# Table of mean nearest-neighbour distance, lattice parameter c and density for crystals of space group P2_12_12

Below are mean nearest-neighbour distance, lattice parameter c and density of 7 crystals of space group P2_12_12. All values were calculated with MACE-MPA-0 in MACE.

| crystal | mean nearest-neighbour distance (Å) | c (Å) | density (g/cm³) |
|---|---|---|---|
| Y4S5O | 2.5154 | 6.56 | 3.916 |
| ZrTiO4 | 1.9686 | 5.73 | 4.770 |
| Y4SO5 | 2.2637 | 6.02 | 4.798 |
| SnSiO4 | 1.8404 | 5.46 | 5.841 |
| HfTiO4 | 1.9636 | 5.69 | 6.990 |
| HfSnO4 | 2.0545 | 5.78 | 8.082 |
| HfO2 | 2.0629 | 4.93 | 10.565 |

Density is highest for HfO2 (10.565 g/cm³) and lowest for Y4S5O (3.916 g/cm³). A higher density generally goes with a smaller lattice parameter c here, though not in every case. Compare HfSnO4 and SnSiO4. HfSnO4 has a higher density (8.082 g/cm³ vs 5.841 g/cm³), but its lattice parameter c is larger: 5.78 Å vs 5.46 Å. Crystals that contain hafnium (3 of them) average 8.546 g/cm³ in density. The others average 4.831 g/cm³.